## Overview of band gaps for crystals of space group P3m1 that contain sulfur

This page gives calculated band gaps for 6 crystals of space group P3m1 that contain sulfur. The calculations were done in VASP at the r2SCAN+rVV10 level. The structures used here come from an earlier relaxation with PBE. Unlike the other columns, the mean atomic mass needs no calculation beyond the formula.

| crystal | mean atomic mass (u) | band gap (eV) |
|---|---|---|
| Hg2SeS | 128 | 0.000 |
| Cd3SeS2 | 80 | 1.051 |
| Zn3Cd2Hg3S8 | 80 | 0.588 |
| Zn4TeSe2S | 72 | 0.762 |
| MnCdS2 | 58 | 1.071 |
| Mg3TeSeS | 52 | 1.926 |

On the whole, the mean atomic mass and the band gap move in opposite directions: a higher mean atomic mass tends to come with a smaller band gap. Cd3SeS2 and Zn4TeSe2S go the other way. Although the mean atomic mass of Cd3SeS2 (80 u) is higher than that of Zn4TeSe2S (72 u), the band gap of Cd3SeS2 (1.051 eV) is larger than that of Zn4TeSe2S (0.762 eV).